**Films with (010) faces: computed density of states near the Fermi level and work function**

This memo covers 7 films with (010) faces. For each one the table gives density of states near the Fermi level and work function, as calculated with LDA in GPAW 26.7.0. The geometries were taken as relaxed with PBE, a different method from the one used for these results.

| crystal | crystal structure | film | DOS within 0.2 eV of the Fermi level (states/eV per atom) | work function (eV) |
|---|---|---|---|---|
| AlMo3(010) | Immm | 6.6 Å | 0.928 | 5.016 |
| Ni2PdGe3(010) | – | 10 Å, Pd at the surface | 0.335 | 4.970 |
| RhSi(010) | P2_1/c | 6.9 Å | 0.317 | 4.874 |
| TaW(010) | Imma | 4.6 Å | 1.197 | 4.804 |
| ScMnAu4(010) | C2/m | 5.4 Å | 0.675 | 4.366 |
| HfTiSi2(010) | Pmc2_1 | 15.4 Å | 0.631 | 4.164 |
| HfSi(010) | Pnma | 7.6 Å | 0.491 | 3.891 |

Of all the crystals listed, AlMo3(010) has the largest work function (5.016 eV) and HfSi(010) the smallest (3.891 eV). There is no obvious pattern connecting density of states near the Fermi level with work function in the table. If we split the table, the 3 crystals that contain silicon come to 4.310 eV on average for work function, and the remaining ones to 4.789 eV.